For 6 crystals of space group R3m, we compute the band gap, density and mean nearest-neighbour distance with PBE+rVV10L, using VASP 6.6.1, and collect the results in the table below. We do not calculate the mean atomic mass. We take it from the formula of each crystal.

\begin{tabular}{lrrrr}
\hline
crystal & band gap (eV) & density (g/cm³) & mean nearest-neighbour distance (Å) & mean atomic mass (u) \\
\hline
GaAlAs2 & 0.712 & 4.37 & 2.4755 & 61.64 \\
NiAgAsCl & 0.000 & 6.32 & 2.4236 & 69.23 \\
WS2 & 1.113 & 7.49 & 2.4146 & 82.65 \\
MoS2 & 0.975 & 4.88 & 2.4078 & 53.36 \\
GaAlP2 & 1.543 & 3.19 & 2.3757 & 39.66 \\
GaAlN2 & 2.533 & 4.66 & 1.9137 & 31.18 \\
\hline
\end{tabular}

- As a rule, the table shows a smaller band gap for crystals whose mean nearest-neighbour distance is larger.
- GaAlAs2 does not follow this trend. Its mean nearest-neighbour distance is larger than that of NiAgAsCl (2.4755 Å against 2.4236 Å), but its band gap is larger (0.712 eV against 0.000 eV).
- Of all the crystals here, GaAlN2 shows the largest band gap, at 2.533 eV, while NiAgAsCl shows the smallest band gap, at 0.000 eV.